**Survey of density, Fermi velocity and density of states near the Fermi level in crystals of three elements**

For 15 crystals of three elements, the density, Fermi velocity and density of states near the Fermi level were calculated with rev-vdW-DF2 in VASP 6.6.1. The results follow.

| crystal | structure | density (g/cm³) | mean Fermi velocity (×10⁵ m/s) | DOS within 0.2 eV of the Fermi level (states/eV per atom) |
|---|---|---|---|---|
| InCuAu2 | Pmmm | 13.86 | 11.274 | 0.30 |
| Al2PN | P-3m1 | 3.47 | 9.685 | 0.30 |
| In2CuAg | P4mm | 8.34 | 9.857 | 0.37 |
| InCuSi | I4mm | 6.57 | 10.209 | 0.41 |
| HgBiS2 | P3m1 | 6.28 | 4.330 | 0.42 |
| Sc2AlGa | P4/mmm | 4.13 | 3.835 | 0.43 |
| BaSiN2 | P-6m2 | 3.52 | 5.609 | 0.44 |
| GePbBi2 | R3m | 8.43 | 7.159 | 0.51 |
| TiNi2Sn | Heusler | 8.38 | 3.080 | 0.66 |
| ReSeS | R3m | 8.79 | 3.200 | 0.76 |
| TaNiSi2 | I4/mmm | 9.06 | 2.942 | 0.77 |
| CaSiN2 | P-6m2 | 2.11 | 3.100 | 0.78 |
| ReTeS | R3m | 9.27 | 3.021 | 0.79 |
| Nb2CuRu | P4/mmm | 9.43 | 3.191 | 0.82 |
| MgReAs2 | R3m | 6.33 | 2.600 | 0.88 |

The Fermi velocity ranges from 2.600 ×10⁵ m/s for MgReAs2 to 11.274 ×10⁵ m/s for InCuAu2. Where the density of states near the Fermi level is higher, the Fermi velocity is mostly lower. The trend does not hold for Nb2CuRu against TaNiSi2. Although Nb2CuRu has a higher density of states near the Fermi level, 0.82 states/eV per atom compared with 0.77 states/eV per atom, its Fermi velocity of 3.191 ×10⁵ m/s is higher than the 2.942 ×10⁵ m/s of TaNiSi2. Crystals that contain indium, 3 in number, show a mean Fermi velocity of 10.447 ×10⁵ m/s, while the others show 4.313 ×10⁵ m/s.